## Calculated substitution energy, maximum atomic spin moment, gap between filled and empty levels and distance to the site's neighbours of germanium-doped crystals

The 6 germanium-doped crystals below are listed with their substitution energy, maximum atomic spin moment, gap between filled and empty levels and distance to the site's neighbours, computed by PBEsol in GPAW.

```
crystal   crystal structure                             defect  substitution energy (eV)  max. spin moment of an atom (μB)  gap between filled and empty levels (eV)  mean distance to neighbours (Å)
BN                        –  Ge-doped, sheet, cell of 32 atoms                       8.1                              0.19                                      0.53                             2.00
Zr3Si3N8                 R3         Ge-doped, cell of 28 atoms                       6.4                              0.10                                      0.00                             2.39
YScAl4N6                 Cm         Ge-doped, cell of 36 atoms                       6.5                              0.14                                      0.27                             2.39
LiGaTe2               I-42d         Ge-doped, cell of 40 atoms                       1.4                              0.11                                      0.12                             2.73
AsI3                      –  Ge-doped, sheet, cell of 32 atoms                       0.1                              0.13                                      0.11                             2.85
Na3P               P6_3/mmc         Ge-doped, cell of 24 atoms                       1.7                              0.12                                      0.00                             3.12
```

The 3 crystals that contain nitrogen have a mean gap between filled and empty levels of 0.27 eV, the remaining ones 0.08 eV. The table shows a broad positive relation between maximum atomic spin moment and gap between filled and empty levels: a larger maximum atomic spin moment usually accompanies a larger gap between filled and empty levels. A deviation: Ge-doped AsI3 has maximum atomic spin moment 0.13 μB and gap between filled and empty levels 0.11 eV, while Ge-doped LiGaTe2 has maximum atomic spin moment 0.11 μB and gap between filled and empty levels 0.12 eV. Although the maximum atomic spin moment of Ge-doped AsI3 is larger, its gap between filled and empty levels is smaller.